## Formation energy and longitudinal speed of sound of crystals that contain germanium

The following table collects formation energy and longitudinal speed of sound for 18 crystals that contain germanium. These are calculated values, obtained with MACE-MPA-0 using MACE. We should keep in mind that the mean atomic mass is taken from the formula. It is not a calculated result.

```
crystal	structure	formation energy (eV/atom)	mean atomic mass (u)	longitudinal speed of sound (km/s)
Ge2SnTeSe2	P3m1	-0.2471	91.59	2.87
Ge4Te3S	Pm-3m	-0.0868	88.17	4.15
Zn2Cu4GeSnSe8	C2	-0.3826	75.50	3.99
CoNi2PdGe4	Pm	-0.3105	71.66	4.85
NdMn6SiGe5	P-6m2	-0.3362	66.55	5.36
MoSiGe	P3_212	-0.2724	65.55	7.04
WMo2Si5Ge	Cm	-0.3865	65.42	7.84
Mn2ZnNi4Ge	C2/m	-0.2237	60.33	5.37
Fe6Ge2B	P-62m	-0.1467	54.57	5.53
HfGeO4	Pc	-2.7170	52.52	6.02
GeSnO3	C2/c	-1.6230	47.87	4.29
La2SiGeO7	Cm	-3.0501	44.59	5.53
GePbB2O6	R-3	-2.1030	39.74	5.75
SiGeSn2O8	Cmmm	-1.9690	38.84	7.72
ScInGe2O7	C2	-2.2397	37.91	6.48
SiGe2SnO8	Pmmm	-1.9248	35.00	8.02
Al2Ga2GeO8	C2/m	-2.4187	30.31	7.54
NaGaSiGeO6	C2	-2.2599	28.94	6.42
```

The formation energy of Ge4Te3S, -0.0868 eV/atom, is the highest in the table, while that of La2SiGeO7, -3.0501 eV/atom, is the lowest. There is a tendency in the table for the mean atomic mass to be higher where the formation energy is higher. We should not read too much into this tendency. For Fe6Ge2B the formation energy is -0.1467 eV/atom and for Zn2Cu4GeSnSe8 it is -0.3826 eV/atom, so Fe6Ge2B has the higher formation energy. Its mean atomic mass, however, is lower, at 54.57 u against 75.50 u. Among the crystals, 9 contain oxygen. Their mean formation energy is -2.2561 eV/atom, against -0.2658 eV/atom for the other crystals.